Calculations with r2SCAN in GPAW gave the formation energy and density of states near the Fermi level of the 19 crystals of three elements listed here. The mean atomic mass came from the formula alone and needed no calculation.

| crystal | structure | formation energy (eV/atom) | mean atomic mass (u) | DOS within 0.2 eV of the Fermi level (states/eV per atom) |
|---|---|---|---|---|
| TaWMo | Amm2 | -0.1159 | 153.58 | 0.45 |
| Ta2SiGe | Immm | -0.1378 | 115.65 | 0.44 |
| Hf6CN3 | Pm | -1.4559 | 112.50 | 0.38 |
| SrBi2Se6 | P-31m | -0.4790 | 108.82 | 0.46 |
| ZnAg6Sn | Pmm2 | 0.0224 | 103.91 | 0.32 |
| Ag4TeS | R-3m | -0.0456 | 98.52 | 0.08 |
| TaSnS2 | P6_3/mmc | -0.9663 | 90.94 | 0.27 |
| HfTiBr6 | Fm-3m | -1.4700 | 88.22 | 0.65 |
| MgHg3O4 | Pmmm | -0.8609 | 86.26 | 0.18 |
| GaInSe2 | R-3m | -0.4854 | 85.62 | 0.23 |
| LaGa3Cu | I4mm | -0.6134 | 82.33 | 0.29 |
| YTaN2 | P6_3/mmc | -1.6462 | 74.47 | 0.02 |
| TiMoGe2 | P-6m2 | -0.2283 | 72.27 | 0.56 |
| TiVGe4 | F222 | -0.2598 | 64.89 | 0.42 |
| Ca6MgTl | R-3m | -0.1113 | 58.64 | 0.67 |
| Be2HgP2 | P-3m1 | -0.0387 | 56.11 | 0.19 |
| ZnAl6Hg | P4/mmm | 0.1258 | 53.48 | 0.34 |
| Al4RuMo | Cmmm | -0.3832 | 50.82 | 0.87 |
| VMoSi4 | C2/m | -0.4176 | 43.21 | 0.33 |

Sorting the crystals by density of states near the Fermi level left their values of formation energy without any clear pattern. Al4RuMo showed the highest density of states near the Fermi level in the table (0.87 states/eV per atom), while the lowest density of states near the Fermi level, 0.02 states/eV per atom, was found for YTaN2.